Data set of electron affinity, ionisation energy and minimum direct gap for films that contain carbon

This data set lists the electron affinity, ionisation energy and minimum direct gap of 9 films that contain carbon, all calculated with PBEsol in GPAW. The crystal structures had been relaxed with PBE before these calculations were made.

| crystal | crystal structure | film | electron affinity (eV) | ionisation energy (eV) | minimum direct gap (eV) |
|---|---|---|---|---|---|
| SiC(10-10) | P6_3mc | 10.7 Å, H-capped | 2.515 | 4.963 | 2.45 |
| HfSiC2(11-20) | P6_3mc | 8.3 Å | 2.828 | 3.877 | 1.10 |
| HfC(110) | zinc blende | 7.1 Å | 3.062 | 3.391 | 0.36 |
| ZrSiC2(010) | Pmc2_1 | 6.2 Å | 3.658 | 3.865 | 0.41 |
| TiSiC2(11-20) | P6_3mc | 8.1 Å | 3.696 | 4.266 | 0.57 |
| Al8SiGeC4(11-20) | – | 7 Å, Ge at the surface | 3.933 | 4.183 | 0.52 |
| GeSn2C(11-20) | R3m | 4.0 Å | 3.999 | 4.457 | 0.54 |
| Si2GeC(100) | Pmn2_1 | 6.7 Å | 4.426 | 4.976 | 0.74 |
| SiGe2C(11-20) | P3m1 | 7.2 Å | 4.504 | 4.691 | 0.55 |

The minimum direct gap ranges from 0.36 eV for HfC(110) to 2.45 eV for SiC(10-10). As a general tendency, the minimum direct gap is larger where the ionisation energy is higher. GeSn2C(11-20) and HfSiC2(11-20) go against this tendency. The ionisation energy of GeSn2C(11-20) (4.457 eV) is higher than that of HfSiC2(11-20) (3.877 eV), yet its minimum direct gap (0.54 eV) is smaller than the minimum direct gap of HfSiC2(11-20) (1.10 eV). SiC(10-10) and Si2GeC(100) have nearly the same ionisation energy (4.963 eV and 4.976 eV), but clearly different values of the minimum direct gap: 2.45 eV and 0.74 eV.